For 16 crystals that contain bismuth, we report the density and volume per atom as obtained from calculations with LDA, run in VASP 6.6.1. The mean atomic mass in the table is not a result of the calculations but follows directly from the chemical formula.

| crystal | mean atomic mass (u) | density (g/cm³) | volume per atom (Å³) |
|---|---|---|---|
| Na3Bi (P6_3/mmc) | 69.49 | 4.00 | 28.82 |
| Cs3Bi2Br9 (P-3m1) | 109.70 | 5.19 | 35.10 |
| LaBi (zinc blende) | 173.94 | 6.12 | 47.23 |
| BiTe (zinc blende) | 168.29 | 6.37 | 43.90 |
| RbBi (CsCl type) | 147.22 | 6.69 | 36.53 |
| LiBi (P6_3/mmc) | 107.96 | 6.82 | 26.28 |
| La2Bi2S4OF (P-4m2) | 85.90 | 6.85 | 20.83 |
| Li3YBi2 (P-3m1) | 87.95 | 6.93 | 21.08 |
| Bi2S2O (P4/nmm) | 99.62 | 7.91 | 20.91 |
| LiBi (P4/mmm) | 107.96 | 8.09 | 22.16 |
| BiP (rock salt) | 119.98 | 8.44 | 23.60 |
| In2Bi (P6_3/mmc) | 146.21 | 9.00 | 26.98 |
| LuBi2ClO4 (P4/mmm) | 86.55 | 9.24 | 15.55 |
| ZnBi (rock salt) | 137.18 | 9.85 | 23.12 |
| Pd3Bi (Fm-3m) | 132.06 | 13.25 | 16.55 |
| LaBi (WC type) | 173.94 | 14.90 | 19.39 |

The density ranges from 4.00 g/cm³ for Na3Bi up to 14.90 g/cm³ for LaBi (WC type). A higher density mostly goes together with a smaller volume per atom in this set, with some exceptions.

Set against La2Bi2S4OF, In2Bi breaks the pattern: with 9.00 g/cm³ its density is higher than the 6.85 g/cm³ of La2Bi2S4OF, but with 26.98 Å³ its volume per atom is larger than the 20.83 Å³ of La2Bi2S4OF. The higher density of In2Bi despite its larger volume per atom comes down to atomic mass alone. Its atoms weigh 146.21 u on average, compared with 85.90 u for La2Bi2S4OF, and because density is mean atomic mass over volume per atom, the heavier atoms outweigh the extra room.